Calculated values, MS0 in VASP: mean nearest-neighbour distance, band gap and density for 13 crystals that contain aluminium, one row per crystal.

| crystal | mean nearest-neighbour distance (Å) | band gap (eV) | density (g/cm³) |
|---|---|---|---|
| Al3AsP2 (Imm2) | 2.387 | 2.04 | 2.8 |
| AlB2SbP2 (P3m1) | 2.127 | 0.89 | 3.8 |
| AlAgS2 (P6_3/mmc) | 2.366 | 2.30 | 4.2 |
| AlSe (I4/mmm) | 2.469 | 0.73 | 4.4 |
| Al4In2Sb4AsP (Cm) | 2.611 | 0.23 | 4.5 |
| AlGaSe5 (I-4) | 2.454 | 2.11 | 4.5 |
| Al2Ga2GeSb2Te (C2) | 2.540 | 0.97 | 4.7 |
| Al2CoCu (Cmme) | 2.475 | 0.00 | 6.1 |
| Al2CuRu (Cmme) | 2.531 | 0.00 | 6.9 |
| NbAl5Pt2 (I4/mmm) | 2.602 | 0.00 | 8.4 |
| TaNbAl10Pt4 (Cmmm) | 2.621 | 0.00 | 9.1 |
| Al2CuIr (Cmme) | 2.537 | 0.00 | 9.8 |
| TaAl5Pt2 (I4/mmm) | 2.677 | 0.00 | 9.8 |

Mean band gap: 0.00 eV over the 3 crystals that contain copper, 0.93 eV over all others. Where the density is higher, the band gap is usually smaller. The rule is not strict. Compare AlGaSe5 and AlB2SbP2. The density of AlGaSe5 is higher (4.5 g/cm³ against 3.8 g/cm³), and still its band gap is larger (2.11 eV against 0.89 eV).